### The effective electron mass and minimum direct gap of crystals that contain oxygen

For 14 crystals that contain oxygen, the effective electron mass and minimum direct gap were calculated with PBE+rVV10L using VASP, and the results are collected in the following table. All structures entering these calculations had previously been relaxed with PBE.

\begin{tabular}{lrr}
\hline
crystal & electron mass (mₑ) & minimum direct gap (eV) \\
\hline
BaSrHf2O6 (Pmm2) & 0.48 & 3.9 \\
YAlO3 (cubic perovskite) & 0.46 & 3.4 \\
CaTi2O5 (Pmmn) & 1.26 & 3.0 \\
MgAlInO4 (R3m) & 0.30 & 2.6 \\
La2MgO4 (I4/mmm) & 0.57 & 2.6 \\
TiSnPb2O6 (R3m) & 0.95 & 2.6 \\
ZrHf2Pb3O9 (Cmm2) & 0.33 & 2.5 \\
Li2PbO2 (C2/c) & 0.60 & 2.5 \\
Ba2SrHfTi2O9 (Cmmm) & 0.69 & 2.2 \\
Ba2SrZrTi2O9 (Cmmm) & 0.66 & 2.2 \\
ScNbO4 (Cmmm) & 0.85 & 2.1 \\
TiSnPb2O6 (P4mm) & 0.52 & 2.1 \\
Ba2ZrPbO6 (Fm-3m) & 0.37 & 2.0 \\
Na2PbO2 (C2/c) & 0.78 & 1.9 \\
\hline
\end{tabular}

Of the crystals listed, CaTi2O5 has the largest effective electron mass (1.26 mₑ), while the smallest effective electron mass belongs to MgAlInO4 (0.30 mₑ). Comparing the effective electron mass with the minimum direct gap across the table reveals no clear trend. Taking the 5 crystals that contain titanium as one group, their mean effective electron mass comes to 0.82 mₑ, against 0.53 mₑ for all other crystals in the table. Calculations of this kind do not show whether all of these crystals can actually be made, and some of them exist only on paper.